Calculated volume per atom, formation energy and band gap for crystals of four elements

The table below lists the volume per atom, formation energy and band gap of 11 crystals of four elements, which I calculated with r2SCAN+D3(BJ) in the unnamed code. The mean atomic mass in the table is not a calculated result. It follows directly from the chemical formula. Some of these crystals exist only on paper, and calculations like these do not show which of them can be made.

| crystal | structure | volume per atom (Å³) | formation energy (eV/atom) | mean atomic mass (u) | band gap (eV) |
|---|---|---|---|---|---|
| Sb4Te4SeS | P2/m | 30.372 | -0.2031 | 110.8 | 0.24 |
| ScGaAu2Se4 | P-3m1 | 24.331 | -0.7498 | 103.1 | 0.40 |
| TiPtSe3S | P3m1 | 21.275 | -0.9231 | 85.3 | 0.00 |
| ScGaAu2S4 | P-3m1 | 20.976 | -0.9985 | 79.6 | 1.19 |
| WMo3Se4S4 | Cm | 19.281 | -0.8850 | 76.3 | 1.01 |
| GaInCdO4 | R3m | 12.622 | -1.7547 | 51.6 | 1.26 |
| Zn2GeSnN4 | Pc | 12.249 | -0.2512 | 47.3 | 1.33 |
| YSc2GaN4 | I4/mmm | 11.737 | -1.5880 | 38.1 | 0.89 |
| Mg2HfSiO6 | R3 | 9.826 | -3.1888 | 35.1 | 5.70 |
| Zr2SiGeO8 | I-4 | 10.097 | -3.1207 | 34.3 | 4.73 |
| ScAl2B3N6 | P-6m2 | 12.615 | -0.1748 | 17.9 | 0.00 |

Crystals that contain oxygen (3 of them) average 3.90 eV in band gap, while the remaining ones average 0.63 eV. Formation energy and band gap broadly move in opposite directions. Most crystals with a higher formation energy have a smaller band gap. Not every crystal fits. Compared with YSc2GaN4, Zn2GeSnN4 has a higher formation energy (-0.2512 eV/atom versus -1.5880 eV/atom) but a larger band gap (1.33 eV versus 0.89 eV).